Computed density of states near the Fermi level and work function of films that contain aluminium

This entry collects density of states near the Fermi level and work function of 16 films that contain aluminium, each obtained with PBE in GPAW. Structures used here come from an earlier relaxation with PBEsol.

| crystal | crystal structure | film | DOS within 0.2 eV of the Fermi level (states/eV per atom) | work function (eV) |
|---|---|---|---|---|
| Li2Al10Cd3(100) | – | 7 Å, Li at the surface | 0.44 | 3.674 |
| Al3Cu(10-10) | P-3m1 | 7.3 Å | 0.31 | 3.883 |
| ScTaAlGa(110) | Pmm2 | 4.7 Å | 0.98 | 3.990 |
| Al12Mo(001) | Im-3 | 11.3 Å | 0.45 | 4.061 |
| Ti2AlPt2Si3(010) | – | 11 Å, Al at the surface | 0.74 | 4.065 |
| TiAl2(001) | Cmcm | 5.6 Å | 0.75 | 4.137 |
| Zn2Al10Cd3(100) | – | 7 Å, Zn at the surface | 0.40 | 4.139 |
| AlAuSn2(11-20) | P-3m1 | 9.0 Å | 0.36 | 4.164 |
| Ti2AlMo(110) | Heusler | 4.4 Å | 1.57 | 4.185 |
| Al9Cu7Ag2(10-10) | – | 7 Å, Ag at the surface | 0.30 | 4.289 |
| TiAl3(100) | I4/mmm | 5.7 Å | 0.87 | 4.368 |
| MnAl2FeSn2(001) | P-4m2 | 17.9 Å | 0.63 | 4.387 |
| AlCu(110) | P4/mmm | 15.8 Å | 0.30 | 4.495 |
| Al4CuRh(101) | – | 8 Å, Rh at the surface | 0.44 | 4.634 |
| Al3CuPt(11-20) | P3m1 | 4.2 Å | 0.38 | 4.638 |
| Al2CuRu(110) | P4/mmm | 4.3 Å | 0.63 | 4.682 |

In this set, work functions and densities of states near the Fermi level vary without any clear connection. Averaged over the 4 crystals that contain titanium, the density of states near the Fermi level is 0.98 states/eV per atom, compared with 0.47 states/eV per atom for the rest.